# Crystals that contain zinc: effective electron mass and band gap

For 13 crystals that contain zinc we have calculated the effective electron mass and band gap with r2SCAN, and the runs were done in GPAW 26.7.0. The results are tabulated below. The geometries used here come from an earlier relaxation with PBE. Unlike the other columns, the mean atomic mass is not a computed quantity but follows from the formula.

<table>
<tr><th>crystal</th><th>structure</th><th>electron mass (mₑ)</th><th>mean atomic mass (u)</th><th>band gap (eV)</th></tr>
<tr><td>K2MgZnF6</td><td>Fm-3m</td><td>0.54</td><td>28.19</td><td>6.289</td></tr>
<tr><td>Li2ZnSi2O6</td><td>P2</td><td>0.53</td><td>21.04</td><td>4.524</td></tr>
<tr><td>MgZnF4</td><td>Cmmm</td><td>0.52</td><td>27.61</td><td>5.555</td></tr>
<tr><td>Ba3ZnP2S</td><td>P4/mmm</td><td>0.44</td><td>81.63</td><td>0.565</td></tr>
<tr><td>Li2ZnGe2O6</td><td>P2</td><td>0.43</td><td>29.14</td><td>3.302</td></tr>
<tr><td>Mg4ZnSe5</td><td>I4/m</td><td>0.34</td><td>55.75</td><td>1.517</td></tr>
<tr><td>Mg2ZnCdS4</td><td>P4mm</td><td>0.34</td><td>44.33</td><td>1.068</td></tr>
<tr><td>SrLaZnSbO6</td><td>F-43m</td><td>0.29</td><td>50.97</td><td>2.715</td></tr>
<tr><td>Mg2ZnCdO4</td><td>P4mm</td><td>0.28</td><td>36.30</td><td>0.934</td></tr>
<tr><td>MgZn3O4</td><td>Amm2</td><td>0.25</td><td>35.56</td><td>1.697</td></tr>
<tr><td>ZnSiN2</td><td>P3m1</td><td>0.25</td><td>30.37</td><td>1.052</td></tr>
<tr><td>ZnSiN2</td><td>R3m</td><td>0.24</td><td>30.37</td><td>1.006</td></tr>
<tr><td>Zn3CdO4</td><td>P-43m</td><td>0.13</td><td>46.57</td><td>0.685</td></tr>
</table>

There is a general tendency in the table for a larger band gap to go with a larger effective electron mass, although it does not hold for every pair. It does not hold for MgZn3O4 against Ba3ZnP2S: band gap 1.697 eV against 0.565 eV, but effective electron mass 0.25 mₑ against 0.44 mₑ, so the effective electron mass of MgZn3O4 is smaller.